We report the Fermi velocity and density of states near the Fermi level of 8 crystals that contain ruthenium. The values were obtained from LDA calculations in VASP 6.6.1. All structures were first relaxed with PBE, a method other than the one used here.

```
crystal           mean Fermi velocity (×10⁵ m/s)  DOS within 0.2 eV of the Fermi level (states/eV per atom)
NiCu2Ru (Cm)                                2.02                                                      1.283
VRuN2 (P4/mmm)                              2.50                                                      0.978
CuRu (C2/m)                                 3.28                                                      0.844
MgRuP2 (R3m)                                3.41                                                      0.866
HgRuBiP (R3m)                               4.75                                                      0.610
CdRuSbP (R3m)                               6.19                                                      0.540
IrRu (P4/mmm)                               6.70                                                      0.931
TiRu (CsCl type)                            7.06                                                      0.265
```

There is a tendency for the Fermi velocity to be lower where the density of states near the Fermi level is higher. The tendency does not hold for IrRu and CuRu. Although IrRu has a higher density of states near the Fermi level, 0.931 states/eV per atom compared with 0.844 states/eV per atom, its Fermi velocity of 6.70 ×10⁵ m/s is higher than the 3.28 ×10⁵ m/s of CuRu.